The table lists the work function and density of states near the Fermi level of 15 films with (0001) faces, calculated at the r2SCAN level with VASP. Structural relaxation preceded the present calculations and was carried out with PBE.

| crystal | crystal structure | film | work function (eV) | DOS within 0.2 eV of the Fermi level (states/eV per atom) |
|---|---|---|---|---|
| W3Mo(0001) | R-3m | 5.5 Å | 4.166 | 0.8 |
| Mg2MnAu(0001) | – | 8 Å, Mn at the surface | 3.671 | 0.4 |
| Ru3Re(0001) | P6_3/mmc | 8.7 Å | 4.955 | 1.2 |
| NbCo3(0001) | P6_3/mmc | 8.3 Å | 5.040 | 1.6 |
| Mn3Al3Ir2(0001) | – | 8 Å, Al at the surface | 4.718 | 0.9 |
| LiZn3(0001) | P6_3/mmc | 6.6 Å | 4.260 | 0.4 |
| Al3Pd2(0001) | P-3m1 | 20.9 Å | 4.310 | 0.2 |
| VSi2(0001) | P6_422 | 6.4 Å | 4.079 | 0.3 |
| Ti2Ag(0001) | – | 14 Å, Ag at the surface | 3.664 | 0.9 |
| Ag(0001) | R-3m | 14.6 Å | 4.381 | 0.3 |
| Ag3As(0001) | P6_3/mmc | 7.2 Å | 4.710 | 0.3 |
| In3Ni2(0001) | P-3m1 | 16.1 Å | 4.300 | 0.4 |
| Ir(0001) | hcp | 15.6 Å | 5.639 | 1.3 |
| Lu(0001) | – | 11 Å, Lu at the surface | 3.452 | 2.3 |
| Al3In2(0001) | – | 12 Å, In at the surface | 3.679 | 0.4 |

The density of states near the Fermi level ranges from 0.2 states/eV per atom for Al3Pd2(0001) to 2.3 states/eV per atom for Lu(0001). The present results reveal no clear association between work function and density of states near the Fermi level.